**The surface energy, work function and band gap of films that contain oxygen**

Here I collect 12 films that contain oxygen together with their surface energy, work function and band gap. All values come from my own PBE calculations in VASP 6.6.1.

```
crystal           crystal structure    film  surface energy (J/m²)  work function (eV)  band gap (eV)
CsO2(100)                    I4/mmm   8.9 Å                    0.2               3.495            0.0
Li4WO4(101)                    I4/m  11.7 Å                    0.2               3.015            0.0
BaAu2PbO4(010)                 C2/m   5.7 Å                    0.3               4.601            0.0
CdO(001)                  rock salt  21.5 Å                    0.5               4.987            0.0
Ca3Cu2Cl2O4(101)             I4/mmm   7.6 Å                    0.7               5.364            0.0
NbO2(110)                    I4_1/a   6.9 Å                    0.8               3.757            0.0
AgO(001)                     P2_1/c   8.1 Å                    0.8               6.036            0.0
TiNb3O8(010)                   Cmmm   3.5 Å                    1.0               5.267            0.0
Ti4O5(100)                     I4/m  13.3 Å                    1.2               2.623            0.0
InCuO2(10-10)                  R-3m   4.8 Å                    1.3               5.522            0.0
LiNbO2(11-20)              P6_3/mmc   4.4 Å                    2.1               2.954            0.0
MgZnO2(100)                    Cmmm  11.8 Å                    2.7               5.922            0.0
```

Here surface energy and work function do not follow each other in any obvious way.